## Calculated maximum gap near the Fermi level and maximum atomic spin moment of point defects in crystals that contain titanium

For 19 point defects in crystals that contain titanium, the maximum gap near the Fermi level and maximum atomic spin moment have been calculated with PBE, using CP2K 2026.2. The results are collected in the table below. Prior to these calculations, the crystal structures had been relaxed with PBEsol.

| crystal | crystal structure | defect | max. gap near the Fermi level (eV) | max. spin moment of an atom (μB) |
|---|---|---|---|---|
| Sr2ZrTiO6 | I4/m | Sr vacancy, cell of 29 atoms | 2.59 | 0.18 |
| ZrTi2Pb3O9 | Pmm2 | Ti vacancy, cell of 29 atoms | 2.04 | 0.00 |
| Ba2TiSnO6 | Amm2 | O vacancy (next to 1 Ti), cell of 29 atoms | 1.99 | 0.00 |
| Zr2TiGeO8 | Cm | 12.5% N | 1.97 | 0.76 |
| HfTi3O8 | C222 | V-doped, cell of 36 atoms | 1.94 | 1.03 |
| MgTiO3 | R-3 | 16.7% N | 1.89 | 0.87 |
| HfTiPb2O6 | R3m | 25% Ag | 1.88 | 0.34 |
| TiO2 | P2_1/c | Ti vacancy, cell of 23 atoms | 1.75 | 0.83 |
| TiGeO3 | – | Al-doped, sheet, cell of 30 atoms | 1.75 | 0.18 |
| Ca2Ti2MnO8 | C2/m | F interstitial, cell of 27 atoms | 1.57 | 2.59 |
| TiGeO4 | Cmmm | Ge vacancy, cell of 23 atoms | 1.43 | 1.05 |
| Ba2TiPbO6 | Fm-3m | Ba vacancy, cell of 29 atoms | 1.42 | 0.16 |
| BaSrZrTiO6 | F-43m | 16.7% N | 1.08 | 0.85 |
| SrTiO3 | P4/mmm | N-doped, +1% biaxial strain in the (001) plane, cell of 30 atoms | 0.95 | 0.75 |
| TiNiO3 | R-3 | Ni vacancy, cell of 39 atoms | 0.84 | 1.41 |
| KLaTi2O6 | Pmm2 | N-doped, cell of 40 atoms | 0.73 | 0.78 |
| BaSrTi2O6 | R3m | 8.33% N | 0.71 | 0.82 |
| Ba2SrTi3O9 | Amm2 | 11.1% N | 0.66 | 0.85 |
| TiRuTe | half-Heusler | Ti vacancy, cell of 23 atoms | 0.34 | 0.00 |

Zr2TiGeO8 with 12.5% N and N-doped SrTiO3 have nearly the same maximum atomic spin moment (0.76 μB and 0.75 μB) but clearly different values of maximum gap near the Fermi level (1.97 eV and 0.95 eV). A comparison of maximum atomic spin moment and maximum gap near the Fermi level across the table reveals no clear trend. Averaged over the 3 crystals that contain lead, the maximum atomic spin moment is 0.17 μB. For the remaining crystals the mean is 0.81 μB.